Calculated effective electron mass and density of crystals of three elements

For 7 crystals of three elements, the effective electron mass and density were computed with LDA using VASP, and the results are collected in the following table.

| crystal | structure | electron mass (mₑ) | density (g/cm³) |
|---|---|---|---|
| LiScO2 | P6_3/mmc | 0.6 | 2.90 |
| GaIn4P5 | Cm | 0.1 | 4.79 |
| GaInS3 | R3c | 0.1 | 4.81 |
| Si3GeO8 | C2/m | 0.5 | 4.88 |
| AlGa3O6 | R-3 | 0.3 | 6.00 |
| AlIn3O6 | R32 | 0.2 | 6.84 |
| BiSeI | Pnma | 0.2 | 7.51 |

Of the crystals listed, BiSeI has the highest density, 7.51 g/cm³, and LiScO2 has the lowest density, 2.90 g/cm³. When the density is compared with the effective electron mass across the table, no systematic trend emerges.